Mean nearest-neighbour distance, formation energy and density for crystals that contain tungsten

We calculated the mean nearest-neighbour distance, formation energy and density of 13 crystals that contain tungsten with r2SCAN, using VASP. The values are collected below.

| crystal | structure | mean nearest-neighbour distance (Å) | formation energy (eV/atom) | density (g/cm³) |
|---|---|---|---|---|
| TaWMo4 | Cmme | 2.724 | -0.05 | 12.895 |
| ReW3 | Immm | 2.718 | 0.03 | 19.538 |
| NbVW2Si5 | Cm | 2.621 | -0.24 | 8.612 |
| RbKWCl6 | F-43m | 2.620 | -1.54 | 3.606 |
| TiWSi4 | P4/nmm | 2.607 | -0.33 | 6.938 |
| WMoSi3Ge | Amm2 | 2.600 | -0.27 | 8.763 |
| VW3Si8 | Cmmm | 2.568 | -0.33 | 8.661 |
| HfWN2 | P-3m1 | 2.223 | -0.90 | 14.923 |
| CrW2MoC4 | Cm | 2.141 | -0.09 | 11.755 |
| KMgNbWO6 | F-43m | 2.126 | -2.37 | 5.862 |
| WMo3O8 | P2/m | 1.958 | -2.07 | 7.542 |
| Mg3WO6 | P2_1/c | 1.954 | -2.76 | 5.748 |
| TiWO5 | Amm2 | 1.883 | -2.64 | 5.688 |

The mean nearest-neighbour distance mostly follows the formation energy. A crystal whose formation energy is higher usually also has a larger mean nearest-neighbour distance. CrW2MoC4 goes against this tendency. Its formation energy is higher than that of RbKWCl6 (-0.09 eV/atom against -1.54 eV/atom), yet its mean nearest-neighbour distance is smaller (2.141 Å against 2.620 Å). Across the table the formation energy ranges from -2.76 eV/atom for Mg3WO6 to 0.03 eV/atom for ReW3. The mean formation energy is -2.46 eV/atom for the 4 crystals that contain oxygen and -0.41 eV/atom for all others.